Minimum direct gap and effective electron mass of crystals that contain lead, a worked exercise

Here 11 crystals that contain lead are set out with their minimum direct gap and effective electron mass. None of these figures is measured: each was computed with revPBE in SIESTA.

| crystal | structure | minimum direct gap (eV) | electron mass (mₑ) |
|---|---|---|---|
| Pb2SeS | P3m1 | 0.79 | 0.191 |
| CdPbSe2 | R-3m | 0.84 | 0.201 |
| TiSnPb2O6 | P4/mmm | 1.73 | 0.297 |
| ZrSnPb2O6 | P4/mmm | 2.05 | 0.329 |
| CdSi2PbO7 | C2 | 0.88 | 0.351 |
| ZnPbS2 | P3m1 | 1.85 | 0.464 |
| Ti2SiPb3O9 | P4/mmm | 1.24 | 0.659 |
| Ti2SnPb3O9 | P4/mmm | 1.81 | 0.753 |
| ZrTi2Pb3O9 | P4/mmm | 1.69 | 0.771 |
| HfTiPb2O6 | P4/mmm | 1.72 | 0.791 |
| PdPbF4 | I4/mcm | 0.80 | 1.235 |

- At one end of the range of minimum direct gaps stands ZrSnPb2O6, with 2.05 eV. At the other end is Pb2SeS, with 0.79 eV.
- Setting the effective electron mass against the minimum direct gap, we find no consistent pattern in these crystals.
- Splitting the table, the mean minimum direct gap is 1.86 eV for the 3 crystals that contain tin and 1.23 eV for the remaining ones.